So far, 9 films with (010) faces have been calculated with PBEsol in the unnamed code, and their mean nearest-neighbour distance and surface energy are listed in the table.

| crystal | crystal structure | film | mean nearest-neighbour distance (Å) | surface energy (J/m²) |
|---|---|---|---|---|
| CoTe2(010) | Pnnm | 9.3 Å | 2.47 | 0.55 |
| Sr2ZnBiP(010) | P2_1/m | 8.9 Å | 2.58 | 0.78 |
| Ag2SiTe3(010) | Cmc2_1 | 11.4 Å | 2.56 | 0.22 |
| CuAuSb(010) | Pmm2 | 14.7 Å | 2.64 | 0.75 |
| Ta2NbWMo2(010) | Cmm2 | 9.2 Å | 2.71 | 2.83 |
| CoRh(010) | Amm2 | 7.4 Å | 2.44 | 2.72 |
| HfO2(010) | Pnma | 6.6 Å | 2.08 | 1.00 |
| HfTiGe2(010) | P2_1/m | 5.7 Å | 2.57 | 1.71 |
| Ga3AlN4(010) | Cm | 6.3 Å | 1.86 | 1.98 |

For surface energy, the range runs from 0.22 J/m² for Ag2SiTe3(010) up to 2.83 J/m² for Ta2NbWMo2(010). As far as this table goes, knowing the mean nearest-neighbour distance says little about the surface energy. Close in mean nearest-neighbour distance, at 2.56 Å and 2.57 Å, Ag2SiTe3(010) and HfTiGe2(010) still lie well apart in surface energy, with 0.22 J/m² and 1.71 J/m².